**Crystals that contain phosphorus: band gap and volume per atom**

Given: the band gap and volume per atom of 12 crystals that contain phosphorus, as calculated with PBEsol+D3(BJ) in GPAW. Only the mean atomic mass is taken from the formula. The calculations do not supply it.

```
crystal      structure  band gap (eV)  mean atomic mass (u)  volume per atom (Å³)
ZnPbAsP           P3m1          0.000                  94.6                  23.8
In2BAsP2          P3m1          0.000                  62.9                  20.7
AlGa2B3P3N3      P-62m          0.000                  27.8                  14.0
AlIn2Sb2P         P3m1          0.000                  88.5                  28.4
In2AsP             R3m          0.184                  83.9                  25.9
AlInSbP           Pmm2          0.378                  73.6                  26.1
B4PN3            P-6m2          0.410                  14.5                  10.2
Al2SbP           P-4m2          0.506                  51.7                  23.8
MgSiP2           I-42d          1.027                  28.6                  20.2
GaInP2           P-4m2          1.038                  61.6                  22.3
Mg2SiGeP4          I-4          1.201                  34.2                  20.8
GaAlP2           I-42d          1.459                  39.7                  20.1
```

Crystals with a higher mean atomic mass mostly have a larger volume per atom. The tendency does not hold for ZnPbAsP against AlInSbP. With a mean atomic mass of 94.6 u against 73.6 u, ZnPbAsP still has a volume per atom of 23.8 Å³, which is smaller than the 26.1 Å³ of AlInSbP. Averaged over the 3 crystals that contain boron, the volume per atom is 15.0 Å³, against 23.5 Å³ for the others. Of these, AlIn2Sb2P has the largest volume per atom (28.4 Å³) and B4PN3 the smallest volume per atom (10.2 Å³).